Calculated values of the density of states near the Fermi level, mean nearest-neighbour distance and density are reported for 17 crystals that contain copper. SIESTA 5.4.2 was used throughout, with PBE as the method. No calculation is involved in the mean atomic mass, which is fixed by the formula of each compound.

```
crystal     structure  DOS within 0.2 eV of the Fermi level (states/eV per atom)  mean nearest-neighbour distance (Å)  density (g/cm³)  mean atomic mass (u)
Cu2NF           P-4m2                                                      0.326                                 1.96              5.5                    40
CuAu2           P-3m1                                                      0.281                                 2.70             15.4                   152
KCu4S3         P4/mmm                                                      0.476                                 2.47              4.6                    49
Ni3CuSn2Bi         Cm                                                      0.575                                 2.57              9.1                    98
InCuO3            R3m                                                      0.382                                 1.97              6.3                    45
Cu7SiGe          P3m1                                                      0.247                                 2.48              8.1                    61
NbCo2Cu        P4/mmm                                                      0.212                                 2.56              9.1                    69
Cu2PdH2        I4/mmm                                                      0.229                                 1.79              8.6                    47
CoCu3           Fm-3m                                                      1.446                                 2.48              8.8                    62
NiCu             R-3m                                                      0.908                                 2.50              9.0                    61
CoCuSi2        Pmn2_1                                                      0.399                                 2.30              5.9                    45
InCu2        P6_3/mmc                                                      0.203                                 2.63              8.5                    81
Al2CuRh       Heusler                                                      0.358                                 2.61              6.7                    55
AlCu3Pt           R3m                                                      0.379                                 2.60             10.2                    83
CoCuGe2          Pnnm                                                      0.595                                 2.45              7.5                    67
Mg2ZnCu3         R-3m                                                      0.392                                 2.64              5.7                    51
Sr2CuWS6        Fm-3m                                                      0.531                                 2.58              4.6                    61
```

A higher density is generally accompanied by a higher mean atomic mass, although the trend is not strict. This tendency does not hold for Cu2PdH2 and Sr2CuWS6. Although Cu2PdH2 has the higher density of the two (8.6 g/cm³ against 4.6 g/cm³), its mean atomic mass, 47 u, is lower than that of Sr2CuWS6, 61 u. The lower density of Sr2CuWS6 compared with Cu2PdH2 arises entirely from the larger volume per atom of Sr2CuWS6, 22.021 Å³ against 9.062 Å³. The heavier atoms of Sr2CuWS6 are outweighed by this difference in volume, as the density equals the mean atomic mass over the volume per atom. Volumes obtained with PBE are usually slightly larger than measured ones, so that the densities are slightly too low.